# Computed volume per atom and minimum optical phonon frequency for crystals that contain yttrium

Here we look at 10 crystals that contain yttrium. For each one, PBE calculations in VASP gave the volume per atom and minimum optical phonon frequency shown in the table.

```
crystal,structure,volume per atom (Å³),min. optical phonon at Γ (cm⁻¹)
YNb,WC type,23.57,61.37
LuY2Ni3Sb3,P3m1,21.14,75.82
YSi,Cmcm,21.67,146.65
YH2Cl,P6/mmm,16.94,24.35
YGa3N4,Pm,13.31,107.62
YIn2N3,Immm,13.64,116.93
YInPd,half-Heusler,24.91,108.09
YAu2P2,I4/mmm,18.91,-47.75
YC2,P6/mmm,10.77,-451.31
Na3SrYSe4,P-43m,32.87,46.78
```

Knowing the volume per atom of a crystal here tells you little about its minimum optical phonon frequency. The largest volume per atom in the table belongs to Na3SrYSe4 (32.87 Å³), the smallest to YC2 (10.77 Å³).

The table lists imaginary frequencies as negative numbers. If one appears, the structure is not stable in this form.